Here are 10 aluminium interstitials, each with its maximum shift of a host atom and maximum gap near the Fermi level. The numbers come from calculations with PBEsol, run in the unnamed code.

| crystal | crystal structure | defect | max. shift of a host atom (Å) | max. gap near the Fermi level (eV) |
|---|---|---|---|---|
| AlN | wurtzite | Al interstitial, +1% biaxial strain in the (0001) plane, cell of 37 atoms | 1.42 | 1.8 |
| AlGaIn2N4 | P2_1 | Al interstitial, cell of 33 atoms | 1.43 | 0.6 |
| AlP | wurtzite | Al interstitial, cell of 37 atoms | 0.10 | 0.6 |
| Al2Ga4P5N | C2 | Al interstitial, cell of 37 atoms | 0.37 | 0.5 |
| Al4As3P | Amm2 | Al interstitial, cell of 65 atoms | 0.22 | 0.5 |
| Al4CdP4Se | R3m | Al interstitial, cell of 41 atoms | 0.27 | 0.4 |
| AlIn5N6 | P3m1 | Al interstitial, cell of 37 atoms | 1.92 | 0.3 |
| Al2SbP | P3m1 | Al interstitial, cell of 37 atoms | 0.16 | 0.3 |
| AlGaPN | Pmn2_1 | Al interstitial, cell of 33 atoms | 1.62 | 0.3 |
| AlIn2As2P | Imm2 | Al interstitial, cell of 31 atoms | 0.18 | 0.2 |

For this set of crystals, the maximum gap near the Fermi level does not track the maximum shift of a host atom. Crystals that contain phosphorus number 7 here. They have a mean maximum gap near the Fermi level of 0.4 eV, while the others have one of 0.9 eV.